Crystals that contain oxygen: elastic constant C12, mean nearest-neighbour distance and elastic constant C13

This table brings together 9 crystals that contain oxygen and reports their elastic constant C12, mean nearest-neighbour distance and elastic constant C13, which we compute with MACE-MPA-0 in MACE 0.3.16.

```
crystal             C12 (GPa)  mean nearest-neighbour distance (Å)  C13 (GPa)
MgBe3O4 (P3m1)          95.16                                 1.67      87.17
Mg2GeO4 (I-42d)         84.99                                 1.84      76.51
Ti2MnCdO6 (R3)         144.98                                 1.95     103.19
Li2TaNbO6 (R-3)         56.11                                 2.00      94.57
TaCuO3 (R-3c)          165.18                                 2.02     154.88
Ca2TiRuO6 (P4/mmm)     147.11                                 2.10     119.68
Mg4CuO5 (I4/m)         113.57                                 2.11     111.33
Y2PdO4 (I4/mmm)        168.49                                 2.16      63.13
SrPbO3 (P3m1)          163.84                                 2.31      45.23
```

Crystals with a larger mean nearest-neighbour distance tend to have a higher elastic constant C12 as well. Li2TaNbO6 and MgBe3O4 run against this trend: Li2TaNbO6 has the larger mean nearest-neighbour distance (2.00 Å against 1.67 Å), yet its elastic constant C12 is lower, 56.11 GPa against 95.16 GPa. A further exception involves Mg4CuO5 and TaCuO3. The mean nearest-neighbour distance of Mg4CuO5 is larger than that of TaCuO3 (2.11 Å versus 2.02 Å), but the elastic constant C12 of Mg4CuO5, at 113.57 GPa, is lower than the 165.18 GPa of TaCuO3.